### Table of formation energy and transverse speed of sound for crystals of space group Cmmm that contain tungsten

Below are 8 crystals of space group Cmmm that contain tungsten with their formation energy and transverse speed of sound. I computed every value in MACE at the MACE-MPA-0 level.

| crystal | formation energy (eV/atom) | transverse speed of sound (km/s) |
|---|---|---|
| W3MoSi8 | -0.401 | 4.67 |
| NbW | -0.050 | 2.62 |
| TaW7 | -0.026 | 2.70 |
| AlW7 | 0.001 | 2.61 |
| NbW3Si8 | -0.399 | 4.52 |
| NbReW | -0.063 | 2.90 |
| HfWSi4 | -0.299 | 3.64 |
| TiWSi4 | -0.419 | 4.54 |

On the whole, a higher transverse speed of sound goes with a lower formation energy in this table. W3MoSi8 has a higher transverse speed of sound than TiWSi4 (4.67 km/s against 4.54 km/s), yet its formation energy is higher (-0.401 eV/atom against -0.419 eV/atom).